Listed below are 9 crystals of space group Pm with their effective electron mass, Poisson's ratio, transverse speed of sound and longitudinal speed of sound, calculated in the unnamed code at the PBE level.

| crystal | electron mass (mₑ) | Poisson's ratio | transverse speed of sound (km/s) | longitudinal speed of sound (km/s) |
|---|---|---|---|---|
| Zr2As3PS12 | 0.837 | 0.28 | 1.712 | 3.08 |
| Ge3SnTe2SeS | 0.373 | 0.24 | 1.726 | 2.94 |
| Ge3SnTe2S2 | 0.185 | 0.19 | 1.790 | 2.90 |
| KNaH2S2 | 0.387 | 0.26 | 1.825 | 3.21 |
| Al3SbAs2 | 0.117 | 0.25 | 3.047 | 5.30 |
| AlGaIn2O6 | 0.218 | 0.31 | 3.589 | 6.79 |
| Be2AlGa3O8 | 0.381 | 0.34 | 3.662 | 7.38 |
| Si3Ge2SnN8 | 0.355 | 0.29 | 4.219 | 7.71 |
| Si4GeSnN8 | 0.413 | 0.31 | 4.492 | 8.57 |

The Poisson's ratio is highest for Be2AlGa3O8, at 0.34, and lowest for Ge3SnTe2S2, at 0.19. As a tendency, the crystals with the higher longitudinal speeds of sound also have the higher Poisson's ratios. Compared with Zr2As3PS12, Al3SbAs2 has a higher longitudinal speed of sound (5.30 km/s against 3.08 km/s) but a Poisson's ratio that is lower (0.25 against 0.28). This pair runs against the tendency. For the 4 crystals that contain sulfur, the mean Poisson's ratio is 0.24. The remaining entries average 0.30.